The defect formation energy, outward shift of the neighbours, maximum shift of a host atom and maximum gap near the Fermi level of point defects in crystals that contain zinc

Here I collect 10 point defects in crystals that contain zinc and give their defect formation energy, outward shift of the neighbours, maximum shift of a host atom and maximum gap near the Fermi level, each calculated with PBEsol using GPAW.

```
crystal    crystal structure                                      defect  defect formation energy (eV)  mean outward shift of neighbours (Å)  max. shift of a host atom (Å)  max. gap near the Fermi level (eV)
Zn4Te3Se                Amm2         Te-on-Se antisite, cell of 32 atoms                         0.389                                 0.129                           0.14                                0.92
Mg3ZnO4                Pm-3m                Mg vacancy, cell of 31 atoms                         7.620                                 0.112                           0.12                                2.52
ZnSiO3                  Imm2                Zn vacancy, cell of 29 atoms                         4.719                                 0.097                           0.20                                2.87
SrZn2P2                P-3m1                Zn vacancy, cell of 29 atoms                         2.462                                 0.014                           0.12                                0.66
ScZnInO4                 R3m         Sc-on-Zn antisite, cell of 28 atoms                        -3.915                                -0.006                           0.22                                2.08
ZnTe                  P6_3mc  Te vacancy (site 2 of 2), cell of 31 atoms                         3.124                                -0.087                           1.20                                1.11
K4ZnAs2                 R-3m  K vacancy (10-fold site), cell of 27 atoms                         1.776                                -0.112                           0.37                                0.78
ZnCdSe2                P-4m2         Zn-on-Cd antisite, cell of 32 atoms                        -0.188                                -0.147                           0.15                                0.75
Zn6TeSeS4               P3m1   S vacancy (site 1 of 4), cell of 35 atoms                         3.879                                -0.268                           0.55                                0.33
ZnCd5Te6                P31m  Te vacancy (site 1 of 3), cell of 35 atoms                         2.581                                -0.319                           1.20                                1.08
```

- Of all the crystals here, the Te-on-Se antisite in Zn4Te3Se has the largest outward shift of the neighbours (0.129 Å), while the Te vacancy in ZnCd5Te6 has the smallest (-0.319 Å).
- A larger maximum shift of a host atom usually goes with a smaller outward shift of the neighbours here.
- The Sc-on-Zn antisite in ScZnInO4 and the Zn-on-Cd antisite in ZnCdSe2 go against this: with 0.22 Å against 0.15 Å, the Sc-on-Zn antisite in ScZnInO4 has the larger maximum shift of a host atom, while its outward shift of the neighbours (-0.006 Å) is larger than that of the Zn-on-Cd antisite in ZnCdSe2 (-0.147 Å).
- Of the crystals in the table, 3 contain oxygen. Their mean outward shift of the neighbours is 0.068 Å, while the others average -0.113 Å.

The defect energies assume that atoms are exchanged with the pure elements, and the defects carry no charge.